## Table of distance to the site's neighbours and change in volume per atom for point defects in crystals that contain copper

The distance to the site's neighbours and change in volume per atom shown here were obtained from MACE-MPA-0+D3(BJ) calculations in MACE for 9 point defects in crystals that contain copper.

<table>
<tr><th>crystal</th><th>crystal structure</th><th>defect</th><th>mean distance to neighbours (Å)</th><th>change in volume (%)</th></tr>
<tr><td>CuSeCN</td><td>R3m</td><td>Cl-doped, cell of 32 atoms</td><td>1.62</td><td>2.531</td></tr>
<tr><td>SrCu2O2</td><td>I4_1/amd</td><td>25% Co</td><td>1.86</td><td>0.993</td></tr>
<tr><td>LiGa2CuSe4</td><td>I-4</td><td>Si-doped, cell of 32 atoms</td><td>2.33</td><td>-1.063</td></tr>
<tr><td>LiIn2CuSe4</td><td>I-4</td><td>25% Ti</td><td>2.44</td><td>-1.924</td></tr>
<tr><td>TaCuS3</td><td>Pnma</td><td>W-doped, cell of 40 atoms</td><td>2.52</td><td>-1.143</td></tr>
<tr><td>CuBiSeO</td><td>P4/nmm</td><td>P-doped, cell of 32 atoms</td><td>2.57</td><td>4.358</td></tr>
<tr><td>Cd3Cu2Sn3O8</td><td>C2</td><td>Ag-doped, cell of 32 atoms</td><td>2.66</td><td>0.341</td></tr>
<tr><td>Zn2AlCuS4</td><td>I-42m</td><td>Pb-doped, cell of 40 atoms</td><td>2.66</td><td>2.588</td></tr>
<tr><td>BaCu2S2</td><td>I4/mmm</td><td>Sr-doped, cell of 25 atoms</td><td>3.19</td><td>-1.283</td></tr>
</table>

Across the table, the distance to the site's neighbours did not follow the change in volume per atom in any clear way. Averaged over the 3 crystals that contain sulfur, the distance to the site's neighbours was 2.79 Å. For the other crystals it was 2.25 Å.